For 12 crystals that contain manganese, the elastic constant C11, bulk modulus and minimum optical phonon frequency listed here were obtained from calculations with PET-OMat-S, carried out in UPET 0.3.1.

```
crystal,structure,C11 (GPa),bulk modulus (GPa),min. optical phonon at Γ (cm⁻¹)
YMnS3,cubic perovskite,113,59.4,-167.1
MnCrTl2Cl6,P4/mmm,57,35.7,20.4
Mn2CdHgS4,P3m1,81,56.5,25.5
La2MnCoO6,R-3,241,151.6,56.9
MnFe2Pd3,P4/mmm,222,123.0,78.7
Mn2Pd,P-3m1,197,77.5,90.6
Mn4Co3Pd,P4/mmm,250,194.4,91.5
MnCo3Ni,R3m,300,138.7,91.6
MnPt3,Cu3Au type,255,189.2,112.4
MnFe6Ge,P4/mmm,293,168.0,123.0
TiMn2SnO6,R3,257,141.3,137.5
Mn4Co2SiGe,P-4m2,354,198.1,148.8
```

As a rule, the elastic constant C11 and the bulk modulus rise together in this table, although individual crystals may depart from this. An exception is found in MnCo3Ni and Mn4Co3Pd. The elastic constant C11 of MnCo3Ni is higher (300 GPa against 250 GPa), but its bulk modulus, at 138.7 GPa, is lower than that of Mn4Co3Pd, at 194.4 GPa. The mean bulk modulus is 170.7 GPa for the 4 crystals that contain cobalt, as against 106.3 GPa for the rest of the table.

The table lists phonon frequencies, with imaginary frequencies entered as negative numbers. Any such entry signifies that the structure is not stable as it stands.